Below are 13 crystals that contain manganese. For each one, the table shows the volume per atom, formation energy and maximum atomic spin moment that come out of our WC calculations in SIESTA.

| crystal | structure | volume per atom (Å³) | formation energy (eV/atom) | max. spin moment of an atom (μB) |
|---|---|---|---|---|
| Mn2Cd2O7 | Fd-3m | 10.7 | -1.4412 | 2.1 |
| CaMn4O8 | R-3m | 11.6 | -2.1517 | 2.4 |
| TiMnPb2O6 | P4/mmm | 11.7 | -2.0262 | 2.7 |
| Mn3Cd2O8 | C2/m | 11.1 | -1.7723 | 2.7 |
| MnCoRu2O6 | R3 | 9.8 | -1.1695 | 2.8 |
| Mn3Zn4Ag | Cmmm | 13.5 | 0.0483 | 3.2 |
| MnRuO3 | R3c | 10.0 | -1.3649 | 3.3 |
| Mn2Co2Ni3Pd | Pmm2 | 11.4 | -0.0201 | 3.4 |
| MnFeCo3Pd3 | R-3m | 12.7 | 0.0497 | 3.5 |
| MnBi | NiAs type | 22.5 | 0.2792 | 3.5 |
| MnTlNi2 | Heusler | 13.7 | 0.1950 | 3.6 |
| MnAsS | Pnma | 19.8 | -0.2912 | 3.8 |
| Mg2Mn2Te3Se | P3m1 | 23.9 | -0.5086 | 4.5 |

The table shows a clear tendency. Crystals whose maximum atomic spin moment is larger mostly have a volume per atom that is larger too. MnRuO3 breaks this: its maximum atomic spin moment is 3.3 μB against 2.4 μB for CaMn4O8, so it has the larger maximum atomic spin moment, yet its volume per atom of 10.0 Å³ is smaller than the 11.6 Å³ of CaMn4O8. Mg2Mn2Te3Se has the largest maximum atomic spin moment in the table, 4.5 μB, and Mn2Cd2O7 has the smallest, 2.1 μB.